Mean nearest-neighbour distance, minimum optical phonon frequency and Fermi velocity of crystals that contain antimony

The data set covers 8 crystals that contain antimony. For each of them it gives the mean nearest-neighbour distance, minimum optical phonon frequency and Fermi velocity, calculated with PBEsol using GPAW.

```
crystal,structure,mean nearest-neighbour distance (Å),min. optical phonon at Γ (cm⁻¹),mean Fermi velocity (×10⁵ m/s)
GaSb,I-4m2,2.832,53.64,12.3
CdAgSb,half-Heusler,2.831,92.15,9.2
MgHgSb,half-Heusler,2.947,95.30,7.1
InAuSb2,P3m1,2.693,26.25,6.5
Cu2AgSb,F-43m,2.760,62.51,6.3
MnAuSb,half-Heusler,2.748,130.08,4.7
CdSnSbP,R3m,2.615,40.37,4.2
Ni3Sb,Cu3Au type,2.600,151.05,2.6
```

At the top end of the Fermi velocity range stands GaSb with 12.3 ×10⁵ m/s. The bottom end is Ni3Sb with 2.6 ×10⁵ m/s. Across the table, a higher Fermi velocity is mostly found in crystals whose mean nearest-neighbour distance is larger. Not every pair follows this. MgHgSb has a larger mean nearest-neighbour distance than GaSb, 2.947 Å against 2.832 Å, yet its Fermi velocity is lower: 7.1 ×10⁵ m/s against 12.3 ×10⁵ m/s.